Using UPET 0.3.1 with PET-OMAD-S, we obtained the elastic constant C33 and bulk modulus of 10 crystals of space group P3m1 that contain arsenic, listed below.

\begin{tabular}{lrr}
\hline
crystal & C33 (GPa) & bulk modulus (GPa) \\
\hline
B3Sb2As & 269.94 & 113.2 \\
GaInAs2N4 & 181.86 & 124.2 \\
AlGa2As2P & 135.46 & 69.2 \\
Ga2InAs3 & 119.26 & 59.1 \\
Ga5InSbAs5 & 117.54 & 57.6 \\
AlIn5Sb4As2 & 85.97 & 46.3 \\
In3Sb2As & 85.91 & 44.6 \\
Li2AlGa2As & 82.74 & 51.6 \\
Mg2BeAsP & 75.98 & 66.3 \\
CaMg2BiAs & 63.19 & 42.1 \\
\hline
\end{tabular}

Crystals with a higher elastic constant C33 tend to have a higher bulk modulus as well. Compare AlIn5Sb4As2 and Mg2BeAsP: the elastic constant C33 is higher for AlIn5Sb4As2 (85.97 GPa against 75.98 GPa), while the bulk modulus of AlIn5Sb4As2 is lower (46.3 GPa against 66.3 GPa).